Calculated values of Poisson's ratio and maximum zone-centre phonon frequency without LO shift are reported here for 11 crystals of space group P3m1. All calculations used PET-MAD-S 1.6 as implemented in UPET.

| crystal | Poisson's ratio | max. phonon at Γ, no LO shift (cm⁻¹) |
|---|---|---|
| InCuSeS | 0.362 | 270.82 |
| La2Au2GePb | 0.333 | 142.30 |
| In2AsP | 0.301 | 319.00 |
| In8Sb3As2P3 | 0.301 | 313.26 |
| K2Cd2SbP | 0.293 | 190.71 |
| Al5GaP2N4 | 0.283 | 758.75 |
| AlGa3In2Sb6 | 0.272 | 315.63 |
| ZnSiN2 | 0.263 | 1020.66 |
| Si3Ge2Sn | 0.257 | 477.32 |
| Al2GaSbAs2 | 0.255 | 368.44 |
| Si2GeSnC2 | 0.242 | 782.71 |

The Poisson's ratio ranges from 0.242 for Si2GeSnC2 to 0.362 for InCuSeS. A higher Poisson's ratio mostly goes with a lower maximum zone-centre phonon frequency without LO shift in this table.

Al5GaP2N4 and Al2GaSbAs2 do not follow this tendency. Al5GaP2N4 has the higher Poisson's ratio (0.283 against 0.255), but its maximum zone-centre phonon frequency without LO shift is higher (758.75 cm⁻¹ against 368.44 cm⁻¹). Mean Poisson's ratio: 0.254 for the 3 crystals that contain silicon, 0.300 for the remaining ones.